Computed band gap, mean nearest-neighbour distance and Young's modulus for a set of crystals of space group C2/m

The table below lists the band gap, mean nearest-neighbour distance and Young's modulus of 15 crystals of space group C2/m, as calculated with r2SCAN in the unnamed code.

\begin{tabular}{lrrr}
\hline
crystal & band gap (eV) & mean nearest-neighbour distance (Å) & Young's modulus (GPa) \\
\hline
Cs2LiGaH4F2 & 3.0 & 2.0510 & 33.59 \\
LaGa2Ag3O6 & 1.4 & 2.0671 & 103.22 \\
Rb2CuAuO2 & 1.3 & 2.1922 & 20.57 \\
Hf2Nb4C3 & 0.0 & 2.2039 & 281.29 \\
Si3Ge & 0.7 & 2.3652 & 159.38 \\
SiGe & 0.7 & 2.3766 & 151.63 \\
TaCo5 & 0.0 & 2.4479 & 225.06 \\
IrGe & 0.0 & 2.4979 & 241.31 \\
ReGe2 & 0.0 & 2.5434 & 262.00 \\
Ti2Co3PtIr2 & 0.0 & 2.6181 & 397.51 \\
Al3Cu & 0.0 & 2.6605 & 119.67 \\
CoRu5Sn6 & 0.0 & 2.6629 & 157.25 \\
FeRu5Sn6 & 0.0 & 2.6655 & 164.63 \\
TaPt5 & 0.0 & 2.7408 & 262.43 \\
GeSn2Se4 & 0.0 & 2.7619 & 48.82 \\
\hline
\end{tabular}

Comparing the columns shows that a lower Young's modulus mostly accompanies a larger band gap, even if the pattern has exceptions. Not every pair fits the tendency. The band gap of Si3Ge (0.7 eV) is larger than that of GeSn2Se4 (0.0 eV), but the Young's modulus of Si3Ge, 159.38 GPa, is higher than the 48.82 GPa found for GeSn2Se4. Averaged over the 3 crystals that contain cobalt, the Young's modulus is 259.94 GPa. For the rest of the table the mean is 154.05 GPa.